Surface energy and mean nearest-neighbour distance of films with (110) faces

Using PET-OMat-S as implemented in UPET 0.3.1, the surface energy and mean nearest-neighbour distance of 13 films with (110) faces were calculated. The results are shown below.

```
crystal       crystal structure    film  surface energy (J/m²)  mean nearest-neighbour distance (Å)
In(110)                     bcc  13.5 Å                    0.3                                 3.28
BaGe2(110)             I4_1/amd   8.4 Å                    0.5                                 2.78
Ti(110)                     fcc   5.7 Å                    1.8                                 2.75
LiInTe2(110)              I-42d   6.9 Å                    0.3                                 2.74
MnAlAu2(110)            Heusler   4.5 Å                    0.9                                 2.73
GaSb(110)           zinc blende  17.3 Å                    0.4                                 2.68
CdSe(110)           zinc blende  12.9 Å                    0.3                                 2.64
HfCo(110)             CsCl type   6.7 Å                    1.6                                 2.64
Al2CuIr(110)               Cmme   4.3 Å                    1.6                                 2.52
Al2NiRu(110)             P4/mmm  12.6 Å                    1.9                                 2.52
TiPdSi2(110)             Pmc2_1   8.8 Å                    1.1                                 2.48
FeNi(110)                P4/mmm   5.2 Å                    2.5                                 2.48
Fe3Ni2(110)                C2/m   3.8 Å                    2.5                                 2.33
```

A similar mean nearest-neighbour distance does not mean a similar surface energy here: Ti(110) and MnAlAu2(110) have mean nearest-neighbour distances of 2.75 Å and 2.73 Å, but surface energies of 1.8 J/m² and 0.9 J/m². Where the mean nearest-neighbour distance is larger, the surface energy is mostly lower.

Not every pair follows the pattern. For Ti(110) and CdSe(110), the mean nearest-neighbour distances are 2.75 Å and 2.64 Å, so Ti(110) has the larger mean nearest-neighbour distance, yet the surface energies are 1.8 J/m² and 0.3 J/m², and the surface energy of Ti(110) is the higher one. Averaged over the 3 crystals that contain nickel, the surface energy is 2.3 J/m², compared with 0.9 J/m² for the rest.